The table below lists maximum atomic spin moment and maximum gap near the Fermi level for 12 point defects in crystals that contain aluminium. All values were calculated with HSEsol in VASP. Geometry relaxation was done with a different method, r2SCAN, before these calculations.

```
crystal      crystal structure                                             defect  max. spin moment of an atom (μB)  max. gap near the Fermi level (eV)
Al2In3As3P2                R3m         As vacancy (site 2 of 3), cell of 29 atoms                             0.073                               0.410
Al3Ga4Sb7                  R3m  Sb-on-Ga antisite (site 4 of 4), cell of 42 atoms                             0.001                               0.425
AlAs               zinc blende                       Al vacancy, cell of 53 atoms                             0.304                               0.904
Al3AsP2                   P3m1                         Te-doped, cell of 54 atoms                             0.023                               1.713
AlP                   wurtzite                         Si-doped, cell of 36 atoms                             0.152                               1.957
AlBN2                      R3m          N vacancy (site 1 of 4), cell of 31 atoms                             0.112                               2.190
MnAl2O4                 spinel                         Au-doped, cell of 28 atoms                             4.465                               2.916
GaAlN2                    P3m1                         Fe-doped, cell of 32 atoms                             4.011                               3.045
GaAl3N4                     Pm                          C-doped, cell of 32 atoms                             0.334                               3.057
ScAl2BiO6                   R3                       Bi vacancy, cell of 39 atoms                             0.222                               3.588
Sc2AlGaO6                   R3         Sc vacancy (site 1 of 2), cell of 39 atoms                             0.635                               4.138
Al2SiO5                    P-1         Al vacancy (site 4 of 4), cell of 31 atoms                             0.657                               5.226
```

In most cases, a larger maximum atomic spin moment goes with a larger maximum gap near the Fermi level. The Al vacancy in AlAs and the N vacancy in AlBN2 go against this. The Al vacancy in AlAs has the larger maximum atomic spin moment (0.304 μB against 0.112 μB), yet its maximum gap near the Fermi level is smaller: 0.904 eV against 2.190 eV. The maximum atomic spin moment of Au-doped MnAl2O4 is the largest in the set (4.465 μB). The maximum atomic spin moment of the Sb-on-Ga antisite in Al3Ga4Sb7 is the smallest (0.001 μB).